This memo covers 12 crystals of space group R-3c. Their lattice parameter c and elastic constant C11 come from SevenNet-0 calculations run in SevenNet and are given in the table that follows.

<table>
<tr><th>crystal</th><th>c (Å)</th><th>C11 (GPa)</th></tr>
<tr><td>CuBiO3</td><td>15.802</td><td>165.54</td></tr>
<tr><td>Rb3CuO2</td><td>14.912</td><td>31.10</td></tr>
<tr><td>LiBiO3</td><td>14.632</td><td>178.16</td></tr>
<tr><td>CuOsO3</td><td>13.917</td><td>274.72</td></tr>
<tr><td>LiNbO3</td><td>13.899</td><td>231.93</td></tr>
<tr><td>CuIrO3</td><td>13.736</td><td>312.53</td></tr>
<tr><td>TiZnO3</td><td>13.650</td><td>365.76</td></tr>
<tr><td>Ga2O3</td><td>13.622</td><td>340.29</td></tr>
<tr><td>Ni2O3</td><td>13.556</td><td>167.31</td></tr>
<tr><td>AlInO3</td><td>13.038</td><td>291.85</td></tr>
<tr><td>Ni3B</td><td>13.015</td><td>235.73</td></tr>
<tr><td>Ca4HfO6</td><td>11.492</td><td>119.24</td></tr>
</table>

The lattice parameter c and the elastic constant C11 of these crystals do not follow each other in any clear way. The elastic constant C11 spans a range from 31.10 GPa for Rb3CuO2 up to 365.76 GPa for TiZnO3.